I calculated the minimum direct gap and elastic constant C12 of 9 crystals with the rock-salt structure with PBE, using GPAW 26.7.0, and the values are collected below.

```
crystal  minimum direct gap (eV)  C12 (GPa)
KCl                         5.10       6.35
SrSe                        2.83      15.43
BaS                         2.32      16.90
YN                          0.62      81.62
LiCl                        6.28      22.91
SrTe                        2.55      11.19
NaCl                        5.04      12.27
CdS                         1.62      49.44
BaO                         2.11      42.87
```

The elastic constant C12 and the minimum direct gap tend to run against each other: a higher elastic constant C12 mostly comes with a smaller minimum direct gap. This does not hold for LiCl and SrTe. With 22.91 GPa against 11.19 GPa, LiCl has the higher elastic constant C12, yet its minimum direct gap is larger: 6.28 eV against 2.55 eV.

Averaged over the 3 crystals that contain chlorine, the elastic constant C12 is 13.84 GPa, against 36.24 GPa for the rest. I see a steady fall in the elastic constant C12 along LiCl 22.91 GPa, NaCl 12.27 GPa, KCl 6.35 GPa, a series in which one element moves down its group.